I ran 10 crystals of space group R3m that contain arsenic through CP2K 2026.2 at the PBE+D3(BJ) level. The table gives their maximum zone-centre phonon frequency without LO shift, lattice parameter a and minimum direct gap.

```
crystal,"max. phonon at Γ, no LO shift (cm⁻¹)",a (Å),minimum direct gap (eV)
AlBSbAs,596.92,3.834,1.30
GaBSbAs,606.72,3.860,0.81
Al4AsP3,466.58,3.895,2.27
Ga2AsP,356.40,3.941,0.87
Al5As3P2,459.66,3.951,2.17
GaAlAs2,364.36,4.016,0.84
AlInAsP,383.43,4.079,0.70
GaInAsP,320.54,4.090,0.27
AlInAs2,352.32,4.167,0.49
Al2SbAs,361.77,4.187,0.49
```

Lattice parameter a and maximum zone-centre phonon frequency without LO shift tend to go opposite ways. Where the lattice parameter a is larger, the maximum zone-centre phonon frequency without LO shift is usually lower. AlInAsP and Ga2AsP go against this. AlInAsP has the larger lattice parameter a of the two (4.079 Å against 3.941 Å), but its maximum zone-centre phonon frequency without LO shift is higher: 383.43 cm⁻¹ against 356.40 cm⁻¹. Of all these crystals, Al2SbAs has the largest lattice parameter a and AlBSbAs the smallest. The values are 4.187 Å and 3.834 Å.